### Computed density, formation energy and mean nearest-neighbour distance of selected crystals of space group P2/m

Calculations were carried out with VASP 6.6.1 at the PBEsol level for 13 crystals of space group P2/m. The density, formation energy and mean nearest-neighbour distance obtained are listed below. The mean atomic mass is not a result of the calculations but follows directly from the chemical formula.

\begin{tabular}{lrrrr}
\hline
crystal & mean atomic mass (u) & density (g/cm³) & formation energy (eV/atom) & mean nearest-neighbour distance (Å) \\
\hline
Al3Cu2Ru5 & 71 & 9.2 & -0.18 & 2.5434 \\
Al6CoNiCu4 & 44 & 5.7 & -0.26 & 2.4697 \\
W3MoSi8 & 73 & 9.0 & -0.49 & 2.5913 \\
IrRu3O8 & 52 & 8.3 & -1.10 & 1.9354 \\
MgBe5B4O12 & 14 & 3.1 & -2.45 & 1.5153 \\
Ga3SbP2 & 65 & 5.8 & 0.03 & 2.5920 \\
Ti2RuMo & 73 & 8.2 & -0.27 & 2.5816 \\
Ti2MnMo & 62 & 7.3 & -0.07 & 2.5308 \\
TiNbMo2 & 83 & 8.7 & -0.08 & 2.7013 \\
AgAuPt2 & 174 & 18.3 & -0.03 & 2.7852 \\
Al7Co & 31 & 3.5 & -0.05 & 2.6491 \\
Ti3Al6Ni2W & 51 & 5.8 & -0.40 & 2.5358 \\
AlCd2AgO4 & 53 & 7.4 & -1.34 & 2.1001 \\
\hline
\end{tabular}

The formation energy and the mean nearest-neighbour distance are found to rise together in most cases. Ti2MnMo goes against this: its formation energy is higher than that of W3MoSi8 (−0.07 eV/atom against −0.49 eV/atom), yet its mean nearest-neighbour distance is smaller (2.5308 Å against 2.5913 Å). A further exception is observed for Al6CoNiCu4 and Ti3Al6Ni2W: the formation energy of Al6CoNiCu4 is higher (−0.26 eV/atom against −0.40 eV/atom), but its mean nearest-neighbour distance is smaller than that of Ti3Al6Ni2W (2.4697 Å against 2.5358 Å). The extremes of the mean nearest-neighbour distance are given by AgAuPt2 with 2.7852 Å at the upper end and by MgBe5B4O12 with 1.5153 Å at the lower end.